This table holds 9 crystals that contain lead. Each row gives the degree of spin polarisation near the Fermi level, density of states near the Fermi level, mean nearest-neighbour distance and net spin moment per atom, calculated with PBE in Quantum ESPRESSO.

| crystal | structure | degree of spin polarisation (%) | DOS within 0.2 eV of the Fermi level (states/eV per atom) | mean nearest-neighbour distance (Å) | net moment per atom (μB) |
|---|---|---|---|---|---|
| YCoPb5 | P4/mmm | 28.1 | 0.6 | 3.03 | 0.133 |
| BaRu2PbO6 | I-42m | 26.3 | 0.4 | 2.15 | 0.381 |
| MnPb | P2_13 | 45.4 | 0.9 | 2.93 | 1.817 |
| FePbO2 | P4/mmm | 72.9 | 0.5 | 2.14 | 0.802 |
| FePb | P2_13 | 57.0 | 1.1 | 2.78 | 1.263 |
| MnCoPb | P6_3/mmc | 29.8 | 0.8 | 2.66 | 1.452 |
| LiTiPbH6 | F-43m | 57.4 | 0.4 | 1.93 | 0.056 |
| CaZrRuPbO6 | F-43m | 96.3 | 0.3 | 2.16 | 0.200 |
| TaFePb2O6 | P4/mmm | 52.0 | 0.2 | 2.13 | 0.426 |

The table shows a trend. The density of states near the Fermi level is usually higher in crystals whose mean nearest-neighbour distance is larger. An exception is YCoPb5 against FePb. Its mean nearest-neighbour distance is larger (3.03 Å against 2.78 Å), yet its density of states near the Fermi level is lower (0.6 states/eV per atom against 1.1 states/eV per atom). The 4 crystals that contain oxygen have a mean density of states near the Fermi level of 0.3 states/eV per atom. The others have a mean of 0.8 states/eV per atom.